I calculated the density, band gap and mean nearest-neighbour distance of 7 crystals of three elements with PBEsol0 in the unnamed plane-wave code, and the table below lists the results. The column with mean atomic mass is taken from the formula, not from any calculation.

| crystal | structure | mean atomic mass (u) | density (g/cm³) | band gap (eV) | mean nearest-neighbour distance (Å) |
|---|---|---|---|---|---|
| ZnSnO3 | R-3 | 46 | 6.9 | 4.219 | 2.015 |
| HfZnO3 | R-3 | 58 | 8.6 | 6.532 | 2.022 |
| BiFeO3 | R3c | 63 | 8.6 | 4.180 | 1.993 |
| Ba2SnO4 | I4/mmm | 65 | 6.8 | 5.350 | 2.209 |
| Hf3PbO8 | Immm | 73 | 9.5 | 3.940 | 2.079 |
| HfPbO4 | I4_1md | 75 | 9.7 | 3.199 | 2.085 |
| HfPb3O8 | Immm | 77 | 9.7 | 2.284 | 2.096 |

Crystals with a higher mean atomic mass mostly have a larger mean nearest-neighbour distance as well, though not without exceptions. An exception I find is HfPbO4, whose mean atomic mass (75 u) is higher than that of Ba2SnO4 (65 u) while its mean nearest-neighbour distance (2.085 Å) is smaller than that of Ba2SnO4 (2.209 Å). In this set the mean nearest-neighbour distance is smallest for BiFeO3 (1.993 Å) and largest for Ba2SnO4 (2.209 Å).